Minimum direct gaps of crystals of two elements

We calculated the minimum direct gaps of 9 crystals of two elements with PBE0, using the unnamed code, and the results are collected in the following table. All structures used here were relaxed beforehand with PBEsol. The mean atomic mass listed in the table follows from the composition and requires no calculation.

```
crystal    structure  minimum direct gap (eV)  mean atomic mass (u)
ZnS        NiAs type                      3.8                 48.72
La2O3          P-3m1                      6.2                 65.16
WS3           P4/ncc                      2.1                 70.00
Lu2O3           Ia-3                      6.1                 79.59
Cu2O           Pn-3m                      2.8                 47.70
WSe3          P4/ncc                      1.4                105.19
Cu2Se          Pn-3m                      3.7                 68.69
ZnS      zinc blende                      4.1                 48.72
SnO2          rutile                      3.5                 50.24
```

The largest minimum direct gap in the table is that of La2O3, at 6.2 eV, whereas WSe3, at 1.4 eV, has the smallest. We find no systematic dependence of the minimum direct gap on the mean atomic mass among these crystals. The mean minimum direct gap is 4.7 eV for the 4 crystals that contain oxygen and 3.0 eV for the rest of the set.